## Calculated effective electron mass, band gap and effective hole mass for crystals that contain scandium

Below you will find effective electron mass, band gap and effective hole mass of 10 crystals that contain scandium. The numbers come from PBEsol calculations run in CP2K. Before these calculations, the structures were relaxed with a different method, PBE. Expect the PBEsol band gaps to sit somewhat below measured values, as they usually do. One caveat: not all of these crystals are known to be makeable, and calculations of this kind do not settle that. Some are paper-only.

| crystal | structure | electron mass (mₑ) | band gap (eV) | hole mass (mₑ) |
|---|---|---|---|---|
| LuScAl2O6 | Pmma | 1.436 | 3.7 | 1.222 |
| LaScO3 | P3m1 | 0.934 | 3.4 | 1.759 |
| ScAlGa2N4 | P-42m | 0.251 | 2.3 | 1.615 |
| Sc2Al3BN6 | P3m1 | 0.676 | 2.2 | 1.334 |
| ScAl2InN4 | Aem2 | 0.282 | 2.2 | 1.205 |
| ScAlB2N4 | P-42m | 0.540 | 2.0 | 1.489 |
| ScAl4Ga3N8 | R-3m | 0.299 | 1.7 | 0.651 |
| ScGaInN3 | C2/m | 0.206 | 1.7 | 0.521 |
| Sc3Al4GaN8 | R-3m | 0.373 | 1.2 | 0.424 |
| YSc3Al2N6 | C2 | 0.295 | 0.4 | 0.393 |

LaScO3 comes out on top for effective hole mass with 1.759 mₑ, while YSc3Al2N6 sits at the bottom with 0.393 mₑ. In most cases a larger band gap goes along with a larger effective hole mass. LuScAl2O6 and ScAlGa2N4 are a case where it does not hold. LuScAl2O6 has 3.7 eV for band gap and ScAlGa2N4 has 2.3 eV, yet the effective hole mass of LuScAl2O6 is smaller, at 1.222 mₑ against 1.615 mₑ.